# Computed band gap and minimum optical phonon frequency for a set of crystals of space group R3m that contain selenium

For each of 12 crystals of space group R3m that contain selenium, the band gap and minimum optical phonon frequency were calculated using PBE as implemented in GPAW, and the results are collected in the following table.

\begin{tabular}{lrr}
\hline
crystal & band gap (eV) & min. optical phonon at Γ (cm⁻¹) \\
\hline
NaLaSeO & 2.082 & 94.90 \\
Na2Li2SeS & 2.636 & 83.20 \\
GeSnSe2 & 0.318 & 57.31 \\
MgPbTeSe & 0.519 & 56.53 \\
MgZnSe2 & 1.557 & 53.92 \\
LiGaSe2 & 0.000 & 52.91 \\
MgCdSe2 & 1.266 & 44.62 \\
ZnCdSe2 & 0.619 & 42.75 \\
InCuSeS & 0.000 & 39.36 \\
ZnHgSe2 & 0.000 & 32.84 \\
HgCdSe2 & 0.000 & 27.54 \\
HgPbTeSe & 0.171 & 17.54 \\
\hline
\end{tabular}

The minimum optical phonon frequency ranges from 17.54 cm⁻¹ for HgPbTeSe to 94.90 cm⁻¹ for NaLaSeO. The band gap and the minimum optical phonon frequency are positively correlated in this set, in that a larger band gap usually goes together with a higher minimum optical phonon frequency. A comparison of MgCdSe2 and GeSnSe2 runs against this tendency. MgCdSe2 has the larger band gap of the two (1.266 eV against 0.318 eV), while its minimum optical phonon frequency (44.62 cm⁻¹) is lower than that of GeSnSe2 (57.31 cm⁻¹). Of the crystals listed, 3 contain mercury. Their minimum optical phonon frequency averages 25.97 cm⁻¹, whereas the remaining crystals average 58.39 cm⁻¹.